Density and volume per atom, computed for crystals of space group P-43m

We calculated density and volume per atom for 14 crystals of space group P-43m with PET-OMAD-S, using UPET 0.3.1, and put the results in the table below. Just to be clear, the mean atomic mass comes from the formula, not from the calculations.

| crystal | density (g/cm³) | volume per atom (Å³) | mean atomic mass (u) |
|---|---|---|---|
| Y3ScNi4Bi4 | 9.00 | 21.2 | 115.20 |
| Mg4Ag4BiSb3 | 6.64 | 23.0 | 91.91 |
| Ga4BiSb3 | 6.05 | 29.3 | 106.64 |
| In3BAs4 | 5.70 | 23.9 | 81.87 |
| ZrSn3C4 | 6.37 | 16.1 | 61.92 |
| Mg4Cu4SnSb3 | 5.96 | 19.4 | 69.62 |
| K7NaO4 | 2.45 | 20.4 | 30.06 |
| Al4AsN3 | 3.57 | 13.1 | 28.11 |
| Nb2Cd3Sb4 | 6.59 | 28.3 | 112.23 |
| NbAu3Se4 | 7.56 | 27.5 | 124.96 |
| ZnHg3Se4 | 7.55 | 27.0 | 122.88 |
| Ga3BN4 | 5.86 | 9.8 | 34.50 |
| MgZn3Te4 | 5.18 | 29.3 | 91.36 |
| Cu4BrCl3 | 4.75 | 19.3 | 55.05 |

In most cases, a crystal with a higher mean atomic mass also has a larger volume per atom. One exception is Y3ScNi4Bi4 against MgZn3Te4: Y3ScNi4Bi4 has the higher mean atomic mass (115.20 u versus 91.36 u), but its volume per atom is smaller, 21.2 Å³ versus 29.3 Å³. Compare ZrSn3C4 with K7NaO4 as well: ZrSn3C4 has a higher mean atomic mass, 61.92 u against 30.06 u, and still its volume per atom of 16.1 Å³ is smaller than the 20.4 Å³ we get for K7NaO4.